The table below contains 17 point defects in crystals that contain silicon. For each of them it gives the distance to the site's neighbours and change in volume per atom, which were calculated with MACE-MPA-0 using MACE.

```
crystal,crystal structure,defect,mean distance to neighbours (Å),change in volume (%)
LuNbSi2O8,I-4m2,"B-doped, cell of 36 atoms",1.533,-1.97
Ti3VSi4,Pmmm,8.33% Mn,2.690,-1.18
Ga2CuSiN4,P-6m2,"B-doped, cell of 32 atoms",2.028,-0.19
Nb6AlSiC4,P-6m2,"Zn-doped, cell of 48 atoms",3.021,-0.02
Si4SnC5,Cm,"Sb-doped, cell of 50 atoms",2.154,0.22
FeRu2Si,Heusler,"Pd-doped, cell of 32 atoms",2.591,0.32
CoNi3Si4,Pm,"Ge-doped, cell of 32 atoms",2.464,0.85
Pt8Si7Ge,Pm,7.14% As,2.707,0.96
HfSiO4,I4_1/amd,"Ag-doped, cell of 36 atoms",2.333,1.12
KAlSiO4,P31c,"Ge-doped, cell of 42 atoms",1.756,1.21
Pd6Si2Ge,P-62m,"As-doped, cell of 27 atoms",2.714,1.24
SiN2,Pa-3,"Ga-doped, cell of 24 atoms",1.988,1.56
SiSn,Pmma,6.25% Sb,2.778,1.89
Li2TiSiO5,P4/nmm,"Zr-doped, cell of 36 atoms",1.936,1.93
TaSi2,P6_422,"Sb-doped, cell of 27 atoms",2.918,2.24
WSiC2,P6_3mc,25% Ga,1.981,2.61
CaMgSi2Ge2,R3m,"Bi-doped, cell of 24 atoms",2.765,3.26
```

Comparing the distance to the site's neighbours with the change in volume per atom across the table, no clear pattern appears. Of all crystals in the table, Bi-doped CaMgSi2Ge2 has the largest change in volume per atom (3.26 %) and B-doped LuNbSi2O8 the smallest (-1.97 %).